# Calculated outward shift of the neighbours and maximum shift of a host atom of point defects in crystals that contain selenium

This table covers 12 point defects in crystals that contain selenium. For each crystal it gives the outward shift of the neighbours and maximum shift of a host atom. The values come from calculations with PBE+D3(BJ) in GPAW.

| crystal | crystal structure | defect | mean outward shift of neighbours (Å) | max. shift of a host atom (Å) |
|---|---|---|---|---|
| Ta3NbSe8 | P-6m2 | Nb-on-Ta antisite (site 1 of 2), cell of 36 atoms | 0.005 | 0.01 |
| HfTiSeS3 | P3m1 | S vacancy (site 2 of 3), cell of 23 atoms | 0.036 | 0.04 |
| W4Se3S5 | Pm | W vacancy (site 2 of 4), cell of 23 atoms | -0.034 | 0.49 |
| HfSeS | P2_1/m | Se vacancy, cell of 23 atoms | 0.327 | 0.35 |
| TiSnSe4 | P2/m | Sn-on-Se antisite (next to 2 Sn and 1 Ti), cell of 24 atoms | 0.153 | 0.50 |
| W3MoSe8 | Pmm2 | Se vacancy (site 3 of 4), cell of 23 atoms | -0.077 | 0.10 |
| MoSeS | P6_3mc | Mo vacancy, cell of 23 atoms | -0.036 | 0.09 |
| NbMoSe3S | P3m1 | S vacancy, cell of 23 atoms | -0.006 | 0.08 |
| Nb2Se3S | P3m1 | Nb vacancy (next to 3 S and 3 Se), cell of 23 atoms | 0.057 | 0.19 |
| WMoSe4 | Pmma | Mo-on-W antisite, cell of 24 atoms | -0.003 | 0.01 |
| WMoSeS3 | P3m1 | S-on-Mo antisite, cell of 24 atoms | 0.097 | 0.14 |
| Ti2SeS3 | P3m1 | Ti vacancy (next to 6 S), cell of 23 atoms | -0.378 | 0.45 |

No crystal in the table has an outward shift of the neighbours above that of the Se vacancy in HfSeS, which is 0.327 Å. No crystal has one below that of the Ti vacancy in Ti2SeS3, which is -0.378 Å. For these crystals, knowing the maximum shift of a host atom does not help to guess the outward shift of the neighbours.